Calculated density and mean nearest-neighbour distance of crystals of space group I-4

Using MACE at the MACE-MPA-0 level, the density and mean nearest-neighbour distance were worked out for 9 crystals of space group I-4, as the table shows. Unlike the other columns, the mean atomic mass required no calculation beyond the formula.

```
crystal,density (g/cm³),mean nearest-neighbour distance (Å),mean atomic mass (u)
Al4SbAs2P,3.559,2.4481,51.3
ScTaSi2O8,5.827,1.7395,34.2
VBeAg2Se4,5.196,2.3823,73.9
Li2ZnSnS4,3.102,2.3934,40.8
Li2CdSiSe4,3.898,2.4251,58.8
Li2CdSiS4,2.766,2.2780,35.3
AlCdCuHgSe4,5.723,2.5060,89.9
GaAuGeSe4,6.003,2.4568,93.6
Li2CdSiTe4,4.351,2.6466,83.1
```

At one end of the range was Li2CdSiTe4, with a mean nearest-neighbour distance of 2.6466 Å. At the other was ScTaSi2O8, with 1.7395 Å. Where the mean atomic mass was higher, the mean nearest-neighbour distance was usually larger too. One exception was VBeAg2Se4 compared with Al4SbAs2P. Its mean atomic mass was higher, at 73.9 u versus 51.3 u, but its mean nearest-neighbour distance, at 2.3823 Å, was smaller than the 2.4481 Å of Al4SbAs2P. A similar departure appeared when GaAuGeSe4 was set beside Li2CdSiTe4. Although the mean atomic mass of GaAuGeSe4 was higher, at 93.6 u to 83.1 u, its mean nearest-neighbour distance was smaller, at 2.4568 Å against 2.6466 Å. Along the series Li2CdSiS4 2.2780 Å, Li2CdSiSe4 2.4251 Å, Li2CdSiTe4 2.6466 Å, in which one element moved down a group of the periodic table, the mean nearest-neighbour distance rose at every step.